### Band gap and effective electron mass across a set of single layers

The table gives calculated values of the band gap and effective electron mass for 11 single layers. The calculations were done in CP2K with optB88-vdW. A separate method, PBE+D3(BJ), was used to relax the crystal structures before these calculations were made.

```
crystal       band gap (eV)  electron mass (mₑ)
HfSn2Se6              0.339               0.422
Bi2Sb2Te4SeS          0.954               0.111
BiSbTe2Se             0.975               0.110
Ga2TeSe               1.219               0.154
GaInTeSe              1.242               0.187
WMoTeSe3              1.367               0.539
In3Se2S               1.603               0.201
WMo2Se4S2             1.627               0.595
PtS2                  1.819               0.392
ZrHf3N4Cl4            2.253               0.621
CdMoTeO6              3.276               1.094
```

When the crystals are compared, those with a larger band gap usually also show a larger effective electron mass, though there may be exceptions. Ga2TeSe departs from this tendency: its band gap is larger than that of HfSn2Se6 (1.219 eV against 0.339 eV), yet its effective electron mass is smaller (0.154 mₑ against 0.422 mₑ).

The effective electron mass of In3Se2S is 0.201 mₑ and that of WMo2Se4S2 is 0.595 mₑ, a clear difference, even though their band gap is nearly the same (1.603 eV and 1.627 eV). CdMoTeO6 has the largest effective electron mass in the table (1.094 mₑ), while the smallest effective electron mass belongs to BiSbTe2Se (0.110 mₑ).